We used SIESTA 5.4.2 with vdW-DF-cx to calculate the mean nearest-neighbour distance and formation energy of 12 crystals that contain tellurium. The table shows the values. Unlike the other columns, the mean atomic mass comes from the formula, not from the calculations.

```json
[
  {"crystal": "GeBi2Te4 (R-3m)", "mean nearest-neighbour distance (Å)": 3.054, "mean atomic mass (u)": 143.0, "formation energy (eV/atom)": -0.2059},
  {"crystal": "Sb2Te3 (R-3m)", "mean nearest-neighbour distance (Å)": 3.068, "mean atomic mass (u)": 125.3, "formation energy (eV/atom)": -0.1366},
  {"crystal": "SnTeSe (P6_3mc)", "mean nearest-neighbour distance (Å)": 2.964, "mean atomic mass (u)": 108.4, "formation energy (eV/atom)": -0.1245},
  {"crystal": "TaMoTeSe3 (P3m1)", "mean nearest-neighbour distance (Å)": 2.612, "mean atomic mass (u)": 106.9, "formation energy (eV/atom)": -0.5971},
  {"crystal": "TiPd4Te6Se4 (P3m1)", "mean nearest-neighbour distance (Å)": 2.655, "mean atomic mass (u)": 103.7, "formation energy (eV/atom)": -0.3660},
  {"crystal": "Cd4TeSe3 (P-43m)", "mean nearest-neighbour distance (Å)": 2.665, "mean atomic mass (u)": 101.8, "formation energy (eV/atom)": -0.4322},
  {"crystal": "NbMoTeSe3 (P3m1)", "mean nearest-neighbour distance (Å)": 2.613, "mean atomic mass (u)": 92.2, "formation energy (eV/atom)": -0.6535},
  {"crystal": "Ge4TeSe3 (Pm)", "mean nearest-neighbour distance (Å)": 2.641, "mean atomic mass (u)": 81.9, "formation energy (eV/atom)": -0.2331},
  {"crystal": "Nb2W2TeSeS6 (Pm)", "mean nearest-neighbour distance (Å)": 2.467, "mean atomic mass (u)": 79.4, "formation energy (eV/atom)": -0.9959},
  {"crystal": "V3Au2TeS6 (P-62m)", "mean nearest-neighbour distance (Å)": 2.383, "mean atomic mass (u)": 72.2, "formation energy (eV/atom)": -0.8691},
  {"crystal": "TaNb3TeS7 (Cm)", "mean nearest-neighbour distance (Å)": 2.491, "mean atomic mass (u)": 67.6, "formation energy (eV/atom)": -1.2056},
  {"crystal": "Al2TeSe (P-3m1)", "mean nearest-neighbour distance (Å)": 2.569, "mean atomic mass (u)": 65.1, "formation energy (eV/atom)": -0.5325}
]
```

The mean nearest-neighbour distance and the formation energy tend to rise together. The tendency does not hold for Cd4TeSe3 and Ge4TeSe3. Although the mean nearest-neighbour distance of Cd4TeSe3 is larger (2.665 Å against 2.641 Å), its formation energy is lower (-0.4322 eV/atom against -0.2331 eV/atom). The mean nearest-neighbour distance ranges from 2.383 Å for V3Au2TeS6 to 3.068 Å for Sb2Te3.